Table of band gaps for crystals that contain oxygen

This table collects calculated values of band gaps for 13 crystals that contain oxygen. The calculations used PBEsol as implemented in CP2K 2026.2. Before these calculations, the structures were relaxed with PBE. The mean atomic mass is not a result of the calculations. It follows directly from the formula.

```
crystal                mean atomic mass (u)  band gap (eV)
MgSnO2 (Pmm2)                          43.8          1.496
SiGeO4 (C222_1)                        27.5          4.085
LaClO (P4/nmm)                         63.5          4.430
K4TaBiSb2O12 (I4/mmm)                  49.1          0.000
Sr2ZrTiO6 (P4/mmm)                     41.0          2.293
HfO2 (I4_1/amd)                        70.2          4.411
TiO2 (I4_1/amd)                        26.6          2.077
LiTaO3 (R3c)                           47.2          3.700
Y2TiNiO6 (P4/mmm)                      38.0          0.000
NbO2 (Pbca)                            41.6          0.000
La3NbO7 (Cmcm)                         56.5          2.885
CdNiSi2O6 (C2/c)                       32.3          1.498
SiO2 (I4_1/amd)                        20.0          5.690
```

In these data, the band gap and the mean atomic mass appear unrelated.

PBEsol usually gives band gaps that are smaller than measured.